**Table of refractive index at 193 nm, reflectance at 589 nm, lattice parameter a and extinction coefficient at 589 nm for crystals of space group R-3m**

I ran r2SCAN+D3(BJ) calculations in VASP 6.6.1 for 6 crystals of space group R-3m, and the table gives the refractive index at 193 nm, reflectance at 589 nm, lattice parameter a and extinction coefficient at 589 nm that came out of them.

| crystal | refractive index at 193 nm | reflectance at 589 nm (%) | a (Å) | extinction coefficient at 589 nm |
|---|---|---|---|---|
| Bi2TeSe2 | 1.04 | 58.8 | 4.2337 | 2.94 |
| P | 1.47 | 60.8 | 3.4395 | 3.94 |
| CdCN2 | 1.98 | 13.3 | 3.5364 | 0.00 |
| ZnCN2 | 2.00 | 15.2 | 3.2224 | 0.00 |
| ZnCdC2N4 | 2.01 | 14.2 | 3.3716 | 0.00 |
| TaS2 | 2.61 | 38.5 | 3.3637 | 1.93 |

The highest refractive index at 193 nm in the table belongs to TaS2, at 2.61, and the lowest to Bi2TeSe2, at 1.04. On the whole, the refractive index at 193 nm is lower where the lattice parameter a is larger, though not in every case. The tendency does not hold for CdCN2 and P. The lattice parameter a of CdCN2 is 3.5364 Å and that of P is 3.4395 Å, but the refractive index at 193 nm of CdCN2, 1.98, is higher than the 1.47 of P.